# Computed elastic constant C11 and effective hole mass of crystals of space group P-3m1

This table collects calculated elastic constant C11 and effective hole mass for 7 crystals of space group P-3m1. The method throughout is PBEsol, and the program is the unnamed code.

| crystal | C11 (GPa) | hole mass (mₑ) |
|---|---|---|
| Sr2MnSnO6 | 129.6 | 2.9 |
| Sr2MnGeO6 | 173.0 | 2.8 |
| Sr2MnPbO6 | 111.9 | 2.7 |
| TiSiO4 | 150.4 | 1.1 |
| SrCaO2 | 171.8 | 0.8 |
| ScAlInN3 | 407.9 | 0.6 |
| CaMg2N2 | 221.7 | 0.5 |

Among these crystals the effective hole mass is largest for Sr2MnSnO6 and smallest for CaMg2N2, with values of 2.9 mₑ and 0.5 mₑ. Broadly, the elastic constant C11 moves against the effective hole mass: a larger effective hole mass mostly goes with a lower elastic constant C11.

Compare Sr2MnGeO6 with TiSiO4: the effective hole mass of Sr2MnGeO6 is larger (2.8 mₑ against 1.1 mₑ), while its elastic constant C11 is higher (173.0 GPa against 150.4 GPa). This runs against the tendency. The 3 crystals that contain manganese have a mean effective hole mass of 2.8 mₑ. For the others the mean is 0.8 mₑ.

The calculations say nothing about whether each of these crystals can actually be made, and some of them exist only on paper.